# Calculated densities of states near the Fermi level in crystals that contain tin

Calculations with revPBE in GPAW 26.7.0 gave densities of states near the Fermi level for 10 crystals that contain tin. The table collects the results. These calculations start from structures relaxed with PBE. No calculation enters the mean atomic mass. It is fixed by the composition.

| crystal | structure | DOS within 0.2 eV of the Fermi level (states/eV per atom) | mean atomic mass (u) |
|---|---|---|---|
| TiMoSnTe6 | Cm | 0.536 | 114.2 |
| Ni3Cu3Sn2 | Pm | 0.518 | 75.5 |
| CuAuSn8 | C222 | 0.444 | 121.0 |
| Cu2MoSnSe6 | R3 | 0.443 | 81.6 |
| Ni3AuSn2 | P-3m1 | 0.433 | 101.7 |
| InCuSn | P3m1 | 0.343 | 99.0 |
| Cu2MoSnS6 | R3 | 0.336 | 53.4 |
| Li4InAuSn2 | R-3m | 0.312 | 72.1 |
| Mg2Sn | antifluorite | 0.102 | 55.8 |
| GeSnC2 | R3m | 0.061 | 53.8 |

At 0.536 states/eV per atom, TiMoSnTe6 has the highest density of states near the Fermi level in the table. At the other end stands GeSnC2, with 0.061 states/eV per atom. Where the mean atomic mass is higher, the density of states near the Fermi level is usually higher too. One exception is Ni3AuSn2. Its mean atomic mass of 101.7 u exceeds the 75.5 u of Ni3Cu3Sn2. Its density of states near the Fermi level, 0.433 states/eV per atom, is nevertheless lower than the 0.518 states/eV per atom of Ni3Cu3Sn2. The tendency also fails for Mg2Sn and Cu2MoSnS6. Mg2Sn has the higher mean atomic mass, with 55.8 u compared with 53.4 u. Its density of states near the Fermi level of 0.102 states/eV per atom is nonetheless lower than the value of 0.336 states/eV per atom for Cu2MoSnS6. Not every crystal listed here is known to be makeable. Some exist only as calculated structures.